The following table covers 10 crystals of space group I4_1/a. The heat capacity at 300 K and lattice parameter a given there were calculated in VASP with PBEsol.

| crystal | isobaric heat capacity at 300 K (J/(K·mol of atoms)) | a (Å) |
|---|---|---|
| HfSiO4 | 16.69 | 4.7127 |
| ZrSiO4 | 16.72 | 4.7389 |
| HfGeO4 | 18.12 | 4.8424 |
| SrWO4 | 19.43 | 5.4186 |
| BiAsO4 | 19.44 | 5.1070 |
| BaWO4 | 19.70 | 5.6136 |
| BaMoO4 | 19.70 | 5.5763 |
| WPbO4 | 20.03 | 5.4646 |
| NaIO4 | 20.59 | 5.3399 |
| SrWS4 | 22.96 | 6.2709 |

The heat capacity at 300 K is highest for SrWS4 and lowest for HfSiO4, at 22.96 J/(K·mol of atoms) and 16.69 J/(K·mol of atoms). Crystals with a higher heat capacity at 300 K tend, on the whole, to have a larger lattice parameter a as well. An exception can be seen in NaIO4, whose heat capacity at 300 K (20.59 J/(K·mol of atoms)) is higher than that of BaWO4 (19.70 J/(K·mol of atoms)), while its lattice parameter a (5.3399 Å) is smaller than that of BaWO4 (5.6136 Å). The mean heat capacity at 300 K is 20.53 J/(K·mol of atoms) for the 4 crystals that contain tungsten, against 18.54 J/(K·mol of atoms) for the rest.